## Elastic constant C11, longitudinal speed of sound, elastic constant C12 and elastic constant C44 for crystals that contain scandium

The table lists elastic constant C11, longitudinal speed of sound, elastic constant C12 and elastic constant C44 for 11 crystals that contain scandium. I calculated all values with PET-OMat-S in UPET.

```
crystal             C11 (GPa)  longitudinal speed of sound (km/s)  C12 (GPa)  C44 (GPa)
Sc3Al4GaN8 (R-3m)         451                                 9.6      128.8     127.89
ScInN2 (P4/mmm)           357                                 7.2       66.4     121.17
YScInN3 (P3m1)            316                                 6.8       99.4      75.50
ScTaMnCo (P4mm)           287                                 5.1      110.4      56.25
Sc3PbC (Pm-3m)            209                                 5.6       39.1      71.11
ScNi3 (Cu3Au type)        203                                 5.7      117.4      90.31
ScCr2 (P6_3/mmc)          187                                 5.5      104.2      17.72
ScInPd2 (Heusler)         137                                 4.3      109.1      55.69
ScAgS2 (P3m1)             102                                 4.8       45.0      14.65
ScSi3 (Cu3Au type)         96                                 5.7       62.2      39.36
ScTlTe2 (R-3m)             58                                 3.1       16.3      26.80
```

Of all entries, Sc3Al4GaN8 has the highest longitudinal speed of sound (9.6 km/s) and ScTlTe2 the lowest (3.1 km/s). A higher longitudinal speed of sound tends to go with a higher elastic constant C44, though not in every case.

ScCr2 and ScInPd2 go against this. ScCr2 has the higher longitudinal speed of sound (5.5 km/s against 4.3 km/s), yet its elastic constant C44 is lower: 17.72 GPa against 55.69 GPa. Mean longitudinal speed of sound: 7.9 km/s for the 3 crystals that contain nitrogen, 5.0 km/s for the rest. Compare Sc3PbC and ScCr2: longitudinal speed of sound 5.6 km/s and 5.5 km/s, nearly equal. Elastic constant C44 71.11 GPa and 17.72 GPa, clearly apart.